Calculations with RPBE in VASP give the band gaps of the 7 crystals of space group I4/mcm listed here. The geometries come from an earlier relaxation with PBE. Mean atomic masses are given for reference. They follow from the chemical formulas and are not results of the calculations.

<table>
<tr><th>crystal</th><th>mean atomic mass (u)</th><th>band gap (eV)</th></tr>
<tr><td>ScGaO3</td><td>33</td><td>0.0</td></tr>
<tr><td>YScO3</td><td>36</td><td>3.1</td></tr>
<tr><td>LaScO3</td><td>46</td><td>3.4</td></tr>
<tr><td>SrRuO3</td><td>47</td><td>0.0</td></tr>
<tr><td>LuScO3</td><td>54</td><td>2.8</td></tr>
<tr><td>ScBiO3</td><td>60</td><td>1.0</td></tr>
<tr><td>In2Ni</td><td>96</td><td>0.0</td></tr>
</table>

Knowing the band gap of a crystal in this table says little about its mean atomic mass.